In the table that follows, each of 15 crystals of space group P4/nmm is listed with its mean nearest-neighbour distance and Debye temperature, as calculated in the unnamed plane-wave code with PBEsol.

| crystal | mean nearest-neighbour distance (Å) | elastic Debye temperature (K) |
|---|---|---|
| ZrCoBC | 1.832 | 669 |
| TaCrN | 2.072 | 576 |
| TiNbN2 | 2.103 | 772 |
| HfTiC2 | 2.158 | 654 |
| HfTaN | 2.190 | 332 |
| ScInN2 | 2.227 | 624 |
| MoSiAs | 2.548 | 471 |
| TaRuGe | 2.596 | 317 |
| CoNiPt4 | 2.596 | 336 |
| ThNCl | 2.597 | 296 |
| TiCuW | 2.618 | 389 |
| ThAl2Au2 | 2.681 | 261 |
| NaMgSb | 2.978 | 239 |
| NaMgBi | 3.055 | 181 |
| ThInTe | 3.122 | 214 |

The Debye temperature ranges from 181 K for NaMgBi up to 772 K for TiNbN2. If we order the crystals by mean nearest-neighbour distance, the Debye temperature mostly decreases along the list, so a larger mean nearest-neighbour distance tends to come with a lower Debye temperature. A case that runs against it is TiCuW, whose mean nearest-neighbour distance of 2.618 Å exceeds the 2.596 Å of TaRuGe, while its Debye temperature of 389 K is higher than the value for TaRuGe, 317 K. The same kind of reversal occurs for HfTiC2 relative to TaCrN. Here HfTiC2 is the crystal with the larger mean nearest-neighbour distance, 2.158 Å as opposed to 2.072 Å, while its Debye temperature turns out to be higher than that of TaCrN (654 K against 576 K). If we split the table, the 3 crystals that contain titanium come to a mean Debye temperature of 605 K, and the remaining ones to 376 K. The crystals HfTiC2 and HfTaN have nearly the same mean nearest-neighbour distance, 2.158 Å and 2.190 Å, yet their Debye temperature differs clearly: 654 K against 332 K.